### Outward shift of the neighbours and maximum shift of a host atom for point defects in crystals that contain carbon

Calculated values of outward shift of the neighbours and maximum shift of a host atom are reported here for 8 point defects in crystals that contain carbon. They were obtained with LAMMPS 22 Jul 2025 at the Tersoff level.

| crystal | crystal structure | defect | mean outward shift of neighbours (Å) | max. shift of a host atom (Å) |
|---|---|---|---|---|
| Si4C | C2/m | C-on-Si antisite (site 2 of 4), cell of 30 atoms | −0.33 | 0.365 |
| SiC | Imm2 | C-on-Si antisite, +2.25% biaxial strain in the (110) plane, cell of 32 atoms | −0.28 | 0.281 |
| SiC7 | P-42m | C vacancy (site 2 of 3), −1% biaxial strain in the (001) plane, cell of 31 atoms | 0.27 | 0.270 |
| Si3C5 | P-43m | C vacancy (next to 1 C), cell of 31 atoms | 0.29 | 0.286 |
| Si5C | P-6m2 | Si-on-C antisite, cell of 36 atoms | 0.32 | 0.331 |
| Si7C | Cm | Si-on-C antisite, −0.75% biaxial strain in the (001) plane, cell of 32 atoms | 0.34 | 0.378 |
| Si15C | Amm2 | Si vacancy (site 8 of 11), cell of 31 atoms | 0.39 | 0.595 |
| Si3C | P3m1 | Si vacancy (next to 3 C), cell of 35 atoms | 0.54 | 0.540 |

The values of outward shift of the neighbours span the interval between −0.33 Å, for the C-on-Si antisite in Si4C, and 0.54 Å, for the Si vacancy in Si3C. There is a broad tendency for the outward shift of the neighbours to increase with the maximum shift of a host atom: entries with a larger maximum shift of a host atom mostly show a larger outward shift of the neighbours. The trend does not hold for the C-on-Si antisite in Si4C and the C vacancy in SiC7. The maximum shift of a host atom is larger for the C-on-Si antisite in Si4C (0.365 Å) than for the C vacancy in SiC7 (0.270 Å), but the outward shift of the neighbours of the C-on-Si antisite in Si4C, −0.33 Å, is smaller than the 0.27 Å of the C vacancy in SiC7. A similar maximum shift of a host atom does not imply a similar outward shift of the neighbours: the C-on-Si antisite in SiC and the C vacancy in Si3C5 have a maximum shift of a host atom of 0.281 Å and 0.286 Å respectively, whereas their outward shifts of the neighbours are −0.28 Å and 0.29 Å.